Films that contain platinum: work function, mean nearest-neighbour distance and density of states near the Fermi level

Here are 8 films that contain platinum with their work function, mean nearest-neighbour distance and density of states near the Fermi level. These values come from WC calculations run in SIESTA 5.4.2.

```
crystal,crystal structure,film,work function (eV),mean nearest-neighbour distance (Å),DOS within 0.2 eV of the Fermi level (states/eV per atom)
FePt2Ru(110),–,"8 Å, Ru at the surface",5.14,2.60,1.468
FeCoPt2(110),–,"8 Å, Co at the surface",4.90,2.54,1.097
Cu3AuPt(001),–,"13 Å, Au at the surface",4.89,2.56,0.406
FePt(110),–,"8 Å, Fe at the surface",4.88,2.62,1.094
PdPtSiGe(100),Pmn2_1,5.4 Å,4.61,2.43,0.494
MnFePt2(110),–,"8 Å, Mn at the surface",4.60,2.65,0.824
Cu4Pt(001),–,"13 Å, Cu at the surface",4.19,2.50,0.369
PtSn2(111),fluorite,11.2 Å,4.06,2.77,0.427
```

Work function and mean nearest-neighbour distance don't seem to be connected in any obvious way here. The mean nearest-neighbour distance ranges from 2.43 Å for PdPtSiGe(100) up to 2.77 Å for PtSn2(111).